Table of net spin moment per atom and density of states near the Fermi level for films with (110) faces

This page collects the calculated net spin moment per atom and density of states near the Fermi level of 7 films with (110) faces, obtained with PBE in CP2K 2026.2. All crystal structures had been relaxed with another method, LDA, before these runs.

```
crystal          crystal structure                    film  net moment per atom (μB)  DOS within 0.2 eV of the Fermi level (states/eV per atom)
Fe2CoNi(110)                P4/mmm                   4.0 Å                      2.05                                                      0.684
MnCrGe2(110)               Heusler                   4.1 Å                      1.28                                                      0.597
MnZnS2(110)                      –  7 Å, Mn at the surface                      1.15                                                      0.249
MnZn2Ni(110)                P4/mmm                   7.4 Å                      0.76                                                      0.656
MnAl2Ni(110)                P4/mmm                   7.8 Å                      0.65                                                      0.505
Mg2MnZn3S6(110)                  –  7 Å, Mg at the surface                      0.40                                                      0.081
MnZn3Sn2S6(110)                  –  7 Å, Sn at the surface                      0.38                                                      0.146
```

Where the net spin moment per atom is larger, the density of states near the Fermi level is usually higher too. One exception is MnCrGe2(110) compared with MnZn2Ni(110): a larger net spin moment per atom (1.28 μB against 0.76 μB), but a lower density of states near the Fermi level (0.597 states/eV per atom against 0.656 states/eV per atom).

At 2.05 μB, the net spin moment per atom of Fe2CoNi(110) is the largest in the table. At 0.38 μB, that of MnZn3Sn2S6(110) is the smallest. Crystals that contain zinc (4 in the table) average 0.67 μB in net spin moment per atom, the rest 1.33 μB.